Using UPET with PET-MAD-S 1.6, density and lattice parameter b were computed for 11 crystals of space group C222 that contain gold, and these values make up the table below.

```
crystal      density (g/cm³)    b (Å)
Al8Cu2AgAu               5.6   8.4887
Ca2AuPd3Si4              6.7   9.9341
Ca2Au3PdSi4              8.0  10.0648
Sr2AuPd3Ge4              8.1  10.1563
CuAuSn8                  8.1  11.9003
In8CuAu                  8.2  12.0638
AuPdSn8                  8.4  11.7887
AuHgSn8                  8.5  12.2706
AuPtSn8                  9.0  11.7596
Sr2Au3PdGe4              9.2  10.3275
AuPdPb8                 11.3  12.3760
```

Density and lattice parameter b tend to move together here, a higher density mostly coming with a larger lattice parameter b. Sr2Au3PdGe4 runs against this trend. Its density is higher than that of In8CuAu (9.2 g/cm³ against 8.2 g/cm³), yet its lattice parameter b is smaller (10.3275 Å against 12.0638 Å).

Turning to AuPtSn8 and CuAuSn8, we meet another exception. The density is higher for AuPtSn8 (9.0 g/cm³) than for CuAuSn8 (8.1 g/cm³), yet the lattice parameter b of AuPtSn8 is smaller, at 11.7596 Å compared with 11.9003 Å for CuAuSn8. At the top of the range stands AuPdPb8, with a lattice parameter b of 12.3760 Å. At the bottom stands Al8Cu2AgAu, with 8.4887 Å. Among the crystals, 4 contain tin. Their mean lattice parameter b is 11.9298 Å, while that of the others is 10.4873 Å.